**Density of states near the Fermi level and maximum atomic spin moment of films with (001) faces that contain iron**

This table holds the calculated density of states near the Fermi level and maximum atomic spin moment of 8 films with (001) faces that contain iron. The calculations were done in VASP 6.6.1 at the PBEsol level.

```
crystal	crystal structure	film	DOS within 0.2 eV of the Fermi level (states/eV per atom)	max. spin moment of an atom (μB)
CrAl2FeGe2(001)	P-4m2	17.2 Å	0.6	1.901
FeCo4(001)	C2/m	5.3 Å	1.1	2.427
FeNi(001)	–	8 Å, Fe at the surface	0.9	2.881
FeCo3(001)	–	8 Å, Fe at the surface	1.1	2.650
MnFe2Co2(001)	C2/m	4.4 Å	1.3	2.635
MnFe2(001)	Fmmm	6.0 Å	1.4	2.127
MnFeCo4(001)	–	8 Å, Mn at the surface	1.1	3.190
Fe2Co(001)	Fmmm	5.9 Å	1.0	2.645
```

Knowing the density of states near the Fermi level of a crystal here does not tell you much about its maximum atomic spin moment.